Below are 15 crystals that contain tungsten with their density, mean nearest-neighbour distance and formation energy. The values come from calculations with r2SCAN, run in VASP.

| crystal | density (g/cm³) | mean nearest-neighbour distance (Å) | formation energy (eV/atom) |
|---|---|---|---|
| HfW2N (Cmmm) | 15.9 | 2.1517 | -0.3661 |
| AgW (Cmmm) | 14.6 | 2.6856 | 0.7222 |
| TaNbRuW (F-43m) | 14.4 | 2.7585 | -0.1106 |
| PdWSi (Cm) | 12.2 | 2.5205 | -0.0563 |
| WMo2N3 (C2/m) | 11.5 | 2.1685 | -0.4362 |
| TiCo4W (R-3m) | 10.5 | 2.4737 | -0.0657 |
| Nb3WMo3 (R3m) | 10.4 | 2.7081 | 0.3161 |
| TiWN2 (P-6) | 10.2 | 2.0218 | -1.1545 |
| ZrWSi (P-62m) | 10.0 | 2.6352 | -0.5522 |
| ZrNbWC3 (P3m1) | 9.8 | 2.2345 | -0.5562 |
| RuWO4 (I4_1md) | 8.8 | 1.9333 | -1.7894 |
| VWSi2Ge2 (P4mm) | 8.7 | 2.5848 | -0.1426 |
| VW2Si5Ge (I4mm) | 8.7 | 2.5769 | -0.2729 |
| HfWTe2Se2 (P2/m) | 8.1 | 2.6549 | -0.5906 |
| Al5W2N7 (P-6m2) | 7.7 | 2.0858 | -0.6527 |

The formation energy is highest for AgW (0.7222 eV/atom) and lowest for RuWO4 (-1.7894 eV/atom). Crystals with a larger mean nearest-neighbour distance mostly have a higher formation energy. The tendency does not hold for HfWTe2Se2 and TiCo4W. The mean nearest-neighbour distance of HfWTe2Se2 is larger (2.6549 Å, against 2.4737 Å for TiCo4W). Its formation energy is lower (-0.5906 eV/atom, against -0.0657 eV/atom). AgW and HfWTe2Se2 have nearly the same mean nearest-neighbour distance, 2.6856 Å and 2.6549 Å. Their formation energy differs clearly: 0.7222 eV/atom against -0.5906 eV/atom.